## Calculated Poisson's ratio, maximum zone-centre phonon frequency without LO shift and effective hole mass of crystals that contain zinc

This table covers 12 crystals that contain zinc. The Poisson's ratio, maximum zone-centre phonon frequency without LO shift and effective hole mass shown for each were calculated with PBE, with VASP 6.6.1 as the code.

| crystal | structure | Poisson's ratio | max. phonon at Γ, no LO shift (cm⁻¹) | hole mass (mₑ) |
|---|---|---|---|---|
| ZnSe | wurtzite | 0.30 | 203 | 0.256 |
| ZnHgS2 | R3m | 0.33 | 306 | 0.147 |
| MgZn2HgS4 | P3m1 | 0.33 | 368 | 0.439 |
| MgZnCd2Te4 | I-4 | 0.32 | 245 | 0.222 |
| ZnO | zinc blende | 0.36 | 359 | 0.342 |
| Zn3Te2Se | Imm2 | 0.28 | 198 | 0.181 |
| ZnCdHgS3 | Cm | 0.34 | 295 | 0.216 |
| ZnHgS2 | P6_3mc | 0.33 | 314 | 0.164 |
| Zn4HgTe5 | Imm2 | 0.29 | 177 | 0.134 |
| Mg4ZnSe5 | C2/m | 0.24 | 262 | 0.528 |
| ZnCdHgS3 | P3m1 | 0.34 | 306 | 0.197 |
| Zn3CdSeS3 | Cm | 0.32 | 306 | 0.355 |

Looking at the Poisson's ratio, ZnO comes out on top with 0.36, and Mg4ZnSe5 comes last with 0.24. There is a tendency for a higher Poisson's ratio to come with a higher maximum zone-centre phonon frequency without LO shift, with some exceptions. One exception is ZnCdHgS3 (Cm) compared with MgZn2HgS4: ZnCdHgS3 (Cm) has the higher Poisson's ratio of the two (0.34 against 0.33), yet its maximum zone-centre phonon frequency without LO shift is lower (295 cm⁻¹ against 368 cm⁻¹).